For 14 crystals that contain titanium, we report the formation energy and mean nearest-neighbour distance as obtained from calculations with SevenNet-l3i5, run in SevenNet.

```
crystal,formation energy (eV/atom),mean nearest-neighbour distance (Å)
TiAg (CsCl type),0.12,2.834
Ti3Bi (P6_3/mmc),-0.13,2.889
TiTa2W2C5 (I4/mmm),-0.40,2.161
Ti3NbSi4 (Pmmm),-0.48,2.615
TiSi2 (Cmcm),-0.58,2.507
TiTaB2 (R-3m),-0.58,2.276
TiTaNbC3 (P-3m1),-0.71,2.213
HfTi3S8 (Cmmm),-1.24,2.395
TiIr3O8 (C2/m),-1.31,1.984
Ba2ZrTiSe6 (Pmm2),-1.51,2.724
BaTiSnPbO6 (Aem2),-2.22,2.066
BaTi2SnO6 (P4/mmm),-2.63,2.151
Sr3ZrTi2O9 (P4/mmm),-3.14,2.148
SrTiO3 (Amm2),-3.15,2.063
```

The formation energy is highest for TiAg, with 0.12 eV/atom, and lowest for SrTiO3, with -3.15 eV/atom. The formation energies and mean nearest-neighbour distances in the table broadly rise together, so that a crystal with a higher formation energy usually also has a larger mean nearest-neighbour distance. An example that runs the other way is TiTa2W2C5, whose formation energy of -0.40 eV/atom is higher than the -1.51 eV/atom of Ba2ZrTiSe6, while its mean nearest-neighbour distance, 2.161 Å, is smaller than the 2.724 Å found for Ba2ZrTiSe6. The same kind of departure appears when TiIr3O8 is compared with BaTi2SnO6. The formation energy of TiIr3O8 is higher, at -1.31 eV/atom versus -2.63 eV/atom, while its mean nearest-neighbour distance is smaller, at 1.984 Å versus 2.151 Å.